In this section we compare 13 crystals that contain indium. With SevenNet-0 in SevenNet 0.13.0, we calculate their Debye temperature and elastic constant C33, which the table lists.

| crystal | elastic Debye temperature (K) | C33 (GPa) |
|---|---|---|
| MnInAsSe (R3m) | 199.99 | 70.77 |
| In2CO (P3m1) | 313.21 | 147.34 |
| YScInN3 (P3m1) | 474.67 | 256.58 |
| YSc3InN5 (R3m) | 576.46 | 298.09 |
| InB3Sb2P2 (R3m) | 295.35 | 180.95 |
| In5As2P3 (I-4m2) | 245.72 | 73.36 |
| GaInO3 (R3c) | 439.19 | 200.33 |
| In7Cu4Sb (R3m) | 143.05 | 68.80 |
| AlInCu2O4 (P-3m1) | 375.16 | 451.15 |
| GaInSb2 (P3m1) | 159.30 | 59.30 |
| Sc3In2N5 (R-3m) | 531.03 | 299.63 |
| YScInN3 (I4mm) | 532.87 | 270.69 |
| In7Ni4Sb (R3m) | 194.79 | 100.25 |

The elastic constant C33 and the Debye temperature mostly rise together: a higher elastic constant C33 usually comes with a higher Debye temperature. The trend breaks for AlInCu2O4 and YScInN3 (I4mm). Although the elastic constant C33 of AlInCu2O4 is higher (451.15 GPa, compared with 270.69 GPa for YScInN3 (I4mm)), the Debye temperature of AlInCu2O4 is lower (375.16 K, compared with 532.87 K). If we split the table, the 4 crystals that contain scandium reach a mean Debye temperature of 528.76 K, and the rest reach 262.86 K.